### Table of effective hole mass and minimum direct gap: crystals of space group P4/mmm that contain oxygen

VASP 6.6.1 calculations with PBEsol gave the effective hole mass and minimum direct gap of the 14 crystals of space group P4/mmm that contain oxygen set out in the table. Mean atomic masses are worked out from the formulae alone and are not part of the computed results.

| crystal | mean atomic mass (u) | hole mass (mₑ) | minimum direct gap (eV) |
|---|---|---|---|
| HfSnSO2 | 72.25 | 0.114 | 0.62 |
| GaPb2SbO6 | 70.19 | 0.775 | 0.72 |
| CaTiAl2O6 | 23.79 | 0.605 | 0.89 |
| ZrPbSeO2 | 81.88 | 0.170 | 1.01 |
| TaAlPb2O6 | 71.83 | 0.457 | 1.41 |
| LuBi2ClO4 | 86.55 | 0.857 | 1.45 |
| HfSn3O6 | 63.06 | 0.399 | 1.76 |
| Ti2GePbO6 | 47.16 | 0.418 | 1.81 |
| Yb2SO | 98.54 | 0.472 | 1.90 |
| CsNb2SbO7 | 50.23 | 0.905 | 1.95 |
| Sr3ZrTi2O9 | 39.59 | 1.401 | 2.02 |
| NaScSn2O6 | 40.14 | 1.473 | 2.31 |
| Ca3Ti2SnO9 | 31.91 | 1.473 | 2.37 |
| BaSr2Zr3O9 | 48.68 | 1.292 | 3.49 |

- Taken across the table, the crystals with the larger effective hole mass mostly show the larger minimum direct gap too.
- Compare GaPb2SbO6 and HfSn3O6. Although GaPb2SbO6 has the larger effective hole mass (0.775 mₑ, with 0.399 mₑ for HfSn3O6), its minimum direct gap is smaller, at 0.72 eV against 1.76 eV.
- The largest minimum direct gap in the table belongs to BaSr2Zr3O9 (3.49 eV), and the smallest to HfSnSO2 (0.62 eV).